The following table covers 11 point defects in crystals that contain oxygen and gives their change in volume per atom, maximum gap near the Fermi level and distance to the site's neighbours as calculated with PBEsol in the unnamed code.

```
crystal   crystal structure                      defect  change in volume (%)  max. gap near the Fermi level (eV)  mean distance to neighbours (Å)
SnO2               P4_2/mnm  Se-doped, cell of 24 atoms                  6.02                                0.42                           2.4734
ZnO               rock salt                     6.25% Y                  4.56                                0.84                           2.2366
GeO2                 rutile                    12.5% Pb                  6.05                                0.89                           2.0945
BaNiO3               P6_3mc  Pt-doped, cell of 30 atoms                  2.90                                1.01                           2.0106
MoBi6O12                R-3                     8.33% S                  8.55                                1.57                           2.6477
Y2O3                   C2/m  Sn-doped, cell of 30 atoms                  0.59                                1.70                           2.4376
SrTiO3     cubic perovskite  Sc-doped, cell of 40 atoms                 -1.00                                2.00                           2.6547
Mg3Zn2O5               R-3m   F-doped, cell of 40 atoms                  2.14                                2.42                           2.2391
BaTiO3                  R3m                      25% Si                  2.95                                2.84                           2.0381
Ta2O5                  C2/c  Cu-doped, cell of 42 atoms                 -1.60                                2.90                           1.9311
SiO2                 P3_221                     5.56% N                  0.67                                4.10                           1.7071
```

- At 4.10 eV, the maximum gap near the Fermi level of SiO2 with 5.56% N is the largest in the set. Se-doped SnO2 has the smallest, 0.42 eV.
- The change in volume per atom and the maximum gap near the Fermi level mostly move in opposite directions across the table.
- Compare MoBi6O12 with 8.33% S and ZnO with 6.25% Y. The change in volume per atom of MoBi6O12 with 8.33% S is larger, 8.55 % against 4.56 %, yet its maximum gap near the Fermi level of 1.57 eV is larger than the 0.84 eV of ZnO with 6.25% Y.
- We see a further exception in BaTiO3 with 25% Si versus Sn-doped Y2O3. The change in volume per atom of BaTiO3 with 25% Si is larger (2.95 % against 0.59 % for Sn-doped Y2O3), and still the maximum gap near the Fermi level of BaTiO3 with 25% Si is larger, at 2.84 eV against 1.70 eV.
- The change in volume per atom hardly separates Pt-doped BaNiO3 (2.90 %) from BaTiO3 with 25% Si (2.95 %), while the maximum gap near the Fermi level does: 1.01 eV against 2.84 eV.